Results for crystals of space group R3m (band gap and effective electron mass)

For this table I ran the unnamed code with r2SCAN on 17 crystals of space group R3m and took their band gap and effective electron mass from the output. The mean atomic mass is not something I calculated. It follows directly from the formula.

\begin{tabular}{lrrr}
\hline
crystal & band gap (eV) & mean atomic mass (u) & electron mass (mₑ) \\
\hline
ScBN2 & 2.903 & 20.9 & 1.39 \\
ScZn3InO6 & 1.837 & 41.1 & 0.26 \\
Y2ScGaN4 & 0.961 & 43.6 & 0.33 \\
Na3SbSeS3 & 2.153 & 45.7 & 0.83 \\
Sc2GaIn2N5 & 2.162 & 45.9 & 0.51 \\
AlInP2 & 1.575 & 50.9 & 0.36 \\
MgAl4As4Se & 1.728 & 51.1 & 0.34 \\
ZrHf2TiO8 & 2.325 & 52.0 & 2.77 \\
MgZnSe2 & 2.232 & 61.9 & 0.16 \\
Al3InSb2P2 & 0.897 & 62.7 & 0.14 \\
Al4HgAs4Se & 1.516 & 68.7 & 0.13 \\
Mg2Zn3TeSe4 & 1.126 & 68.8 & 0.15 \\
CuAg3SO & 0.931 & 72.5 & 0.51 \\
MgInAsSe & 1.030 & 73.3 & 0.08 \\
Rb4CdAsP & 0.887 & 80.0 & 0.27 \\
MnInAsSe & 0.475 & 80.9 & 0.05 \\
MgZn2Cd2Te5 & 1.297 & 101.8 & 0.12 \\
\hline
\end{tabular}

Where the mean atomic mass is higher, the effective electron mass is mostly smaller. An exception I noticed is ZrHf2TiO8: its mean atomic mass of 52.0 u is above the 41.1 u of ScZn3InO6, but its effective electron mass, 2.77 mₑ, is larger than the 0.26 mₑ I get for ScZn3InO6.